**Calculated volume per atom, Fermi velocity, density of states near the Fermi level and density of crystals of two elements**

We begin with a table of 9 crystals of two elements and their volume per atom, Fermi velocity, density of states near the Fermi level and density. The values come from calculations with PBE, carried out in SIESTA.

```
crystal,volume per atom (Å³),mean Fermi velocity (×10⁵ m/s),DOS within 0.2 eV of the Fermi level (states/eV per atom),density (g/cm³)
Pt2Os (Immm),15.1,3.42,1.37,21.3
Ru3Mo (P-6m2),14.3,4.50,1.00,11.6
LiAu (R-3m),15.9,10.22,0.29,10.7
NiPd (NiAs type),13.3,2.20,1.81,10.3
NbRu (Cmmm),16.0,4.33,1.27,10.0
BaSi (Cmcm),31.8,3.02,0.32,4.3
TiSi (R-3m),15.2,3.95,0.84,4.1
LaMg3 (Fm-3m),26.4,5.49,0.52,3.3
MgTi (P4/mmm),19.5,3.20,1.01,3.1
```

Of all the crystals listed, BaSi has the largest volume per atom, at 31.8 Å³. The smallest volume per atom belongs to NiPd, at 13.3 Å³. The density and the volume per atom tend to move in opposite directions: where the density is higher, the volume per atom is mostly smaller. The tendency is not without exceptions. Compare Pt2Os with NiPd: the density of Pt2Os, 21.3 g/cm³, is higher than the 10.3 g/cm³ of NiPd, and yet the volume per atom of Pt2Os, 15.1 Å³, is larger than that of NiPd, 13.3 Å³. Pt2Os is denser than NiPd even though its atoms take up more room. The explanation lies in the mean atomic mass, which is 193 u for Pt2Os and 83 u for NiPd. Density is this mass divided by the volume per atom, so the heavier atoms more than make up for the larger volume.

PBE usually gives volumes slightly larger than measured, and so densities slightly too low.